Crystals that contain lithium: shear modulus and maximum zone-centre phonon frequency without LO shift

Using SevenNet-0+D3(BJ) in SevenNet, the shear modulus and maximum zone-centre phonon frequency without LO shift were calculated for 16 crystals that contain lithium, and these values make up the table below. The mean atomic mass in the table is not a result of the calculations, since it follows directly from the chemical formula.

```
crystal,structure,mean atomic mass (u),shear modulus (GPa),"max. phonon at Γ, no LO shift (cm⁻¹)"
SrLi3ScTe4,P-43m,73.8,6,341.7
Li6LaYSb4,P2/m,63.0,21,346.0
SrLi3AlTe4,P-43m,71.8,10,368.7
KNa4LiSb2,R-3m,47.7,9,386.8
Li6LaYAs4,P2/m,47.4,33,405.1
Li6LaYP4,P2/m,32.8,38,436.4
LiBiO3,R-3c,52.8,52,599.5
LiInO2,P4_12_12,38.4,22,601.9
LiLa4GaO8,C2/m,54.3,59,639.7
Li2SnO3,Cmc2_1,30.1,28,669.1
LiTi2BiO6,P4/mmm,40.8,70,778.6
Li2AlGaO4,C222_1,21.8,39,789.4
KLiTa2O6,Pmm2,50.4,82,832.4
NaLiTa2O6,Pmm2,48.8,75,865.4
LiTa2AuO6,R3,66.2,27,897.5
NaLiTa2O6,R3,48.8,70,917.6
```

At 82 GPa, the shear modulus of KLiTa2O6 is the highest in the table, whereas SrLi3ScTe4 has the lowest shear modulus, with 6 GPa. In most cases, the crystals with a higher maximum zone-centre phonon frequency without LO shift are also the ones whose shear modulus is higher, so the two properties tend to rise together. Not all crystals fit this pattern, as the case of LiTa2AuO6 and LiLa4GaO8 shows: the maximum zone-centre phonon frequency without LO shift of LiTa2AuO6 is higher (897.5 cm⁻¹ against 639.7 cm⁻¹), while its shear modulus is lower (27 GPa against 59 GPa). Moving down the group in Li6LaYP4 38 GPa, Li6LaYAs4 33 GPa, Li6LaYSb4 21 GPa, where only one element is varied, the shear modulus becomes smaller with each step. A useful comparison is between LiTi2BiO6 and Li2AlGaO4: their maximum zone-centre phonon frequency without LO shift is very similar at 778.6 cm⁻¹ and 789.4 cm⁻¹, while their shear modulus is clearly different at 70 GPa and 39 GPa.